The table lists density of states near the Fermi level and volume per atom for 20 crystals of three elements, calculated with LDA in GPAW. With LDA, volumes usually come out slightly small and densities correspondingly slightly high.

```
crystal               DOS within 0.2 eV of the Fermi level (states/eV per atom)  volume per atom (Å³)
TiTa2N3 (P-6m2)                                                           0.414                 10.06
TaMoC2 (P-6m2)                                                            0.497                 10.48
MnZnO2 (P-6m2)                                                            0.279                 11.42
HfSiO (P4/nmm)                                                            0.181                 12.46
Al3NiRh2 (P-3m1)                                                          0.608                 12.54
FeNi3Pt4 (P-4m2)                                                          1.264                 12.66
Li2AlRh (F-43m)                                                           0.323                 12.76
TiVSi2 (Pmmm)                                                             0.675                 13.07
Ga2IrRu (Heusler)                                                         0.335                 13.24
LuRh3B (Pm-3m)                                                            0.639                 13.73
MgNiP (half-Heusler)                                                      0.497                 13.80
Li2GaAu (F-43m)                                                           0.288                 14.09
Pd4Si3Ge (Pm)                                                             0.276                 14.59
TiAl5Co (P4/mmm)                                                          0.390                 14.61
TiMoGe2 (P-6m2)                                                           0.554                 15.17
Al6CuAg (P4/mmm)                                                          0.353                 15.20
TiTaW2 (Pmmm)                                                             1.153                 15.65
LaRu2Si2 (I4/mmm)                                                         0.427                 17.05
LuPd2Sb (Heusler)                                                         0.283                 17.81
TiTeSe (P-6m2)                                                            0.627                 22.48
```

- The highest density of states near the Fermi level is found for FeNi3Pt4 and the lowest density of states near the Fermi level for HfSiO, at 1.264 states/eV per atom and 0.181 states/eV per atom.
- Across these crystals, the density of states near the Fermi level gives no clear indication of the volume per atom.
- Similar density of states near the Fermi level does not mean similar volume per atom: MnZnO2 and LuPd2Sb have 0.279 states/eV per atom and 0.283 states/eV per atom, but 11.42 Å³ and 17.81 Å³.
- Of the crystals listed, 3 contain nickel. Their mean density of states near the Fermi level is 0.790 states/eV per atom, compared with 0.453 states/eV per atom for the others.